Listed below are 14 silicon-doped crystals together with their change in volume per atom and distance to the site's neighbours. These values were obtained from PBEsol calculations in Quantum ESPRESSO.

```
crystal      crystal structure                      defect  change in volume (%)  mean distance to neighbours (Å)
GaIn3P4                  P-43m  Si-doped, cell of 32 atoms                   0.5                           2.5008
AlRu                 CsCl type  Si-doped, cell of 32 atoms                  -0.6                           2.5193
InGaZnO4                   R3m  Si-doped, cell of 28 atoms                  -0.4                           1.7640
Al3Ga2In3N8               P3m1  Si-doped, cell of 48 atoms                  -0.5                           1.7987
GaP                zinc blende  Si-doped, cell of 32 atoms                   0.3                           2.3619
Cu2AuAsS4                P-42m  Si-doped, cell of 32 atoms                  -1.6                           2.1707
AlGaCu2O4                P-3m1  Si-doped, cell of 32 atoms                  -0.9                           1.8218
Ga3AsN2                   P3m1  Si-doped, cell of 24 atoms                   4.8                           2.2826
GaN                   wurtzite  Si-doped, cell of 36 atoms                   0.0                           1.7872
GeO2                  P4_12_12  Si-doped, cell of 24 atoms                  -0.3                           1.6302
Cu3NF3                   Pm-3m  Si-doped, cell of 28 atoms                   6.1                           2.3009
AlBPN                     P3m1  Si-doped, cell of 36 atoms                   2.3                           1.7861
GaIn3N4                   P3m1  Si-doped, cell of 32 atoms                   3.7                           2.4312
AlGaInAs3                 P3m1  Si-doped, cell of 24 atoms                   0.2                           2.4331
```

The distance to the site's neighbours ranges from 1.6302 Å for Si-doped GeO2 to 2.5193 Å for Si-doped AlRu. From these data, no systematic connection between distance to the site's neighbours and change in volume per atom can be identified.